Films that contain lithium: minimum direct gap, mean nearest-neighbour distance and ionisation energy

Below are the minimum direct gap, mean nearest-neighbour distance and ionisation energy of 9 films that contain lithium. None of these numbers are measured. They come from LDA calculations done in GPAW 26.7.0.

\begin{tabular}{lrrrrr}
\hline
crystal & crystal structure & film & minimum direct gap (eV) & mean nearest-neighbour distance (Å) & ionisation energy (eV) \\
\hline
Li2Bi2Se3S(100) & Imm2 & 11.2 Å & 0.694 & 2.630 & 5.02 \\
LiBSe2(11-20) & P3m1 & 3.5 Å & 2.421 & 2.042 & 5.79 \\
LiAgS(100) & Cmcm & 4.5 Å & 2.366 & 2.328 & 5.72 \\
LiBr(001) & rock salt & 13.5 Å & 4.947 & 2.614 & 6.69 \\
LiZrSiP(100) & P4/nmm & 3.5 Å & 0.391 & 2.386 & 3.97 \\
LiCl(110) & rock salt & 12.6 Å & 5.016 & 2.416 & 6.76 \\
CsLiGeCl6(111) & – & 11 Å, Li at the surface & 1.738 & 2.426 & 7.82 \\
LiBeAs(001) & P4/nmm & 6.1 Å & 1.369 & 2.433 & 3.49 \\
Li2LuCl5(100) & I4/m & 12.1 Å & 3.270 & 2.340 & 7.45 \\
\hline
\end{tabular}

Comparing the minimum direct gap with the mean nearest-neighbour distance across the table, no obvious trend shows up. At the top end of the mean nearest-neighbour distance column sits Li2Bi2Se3S(100) with 2.630 Å. At the bottom end sits LiBSe2(11-20) with 2.042 Å.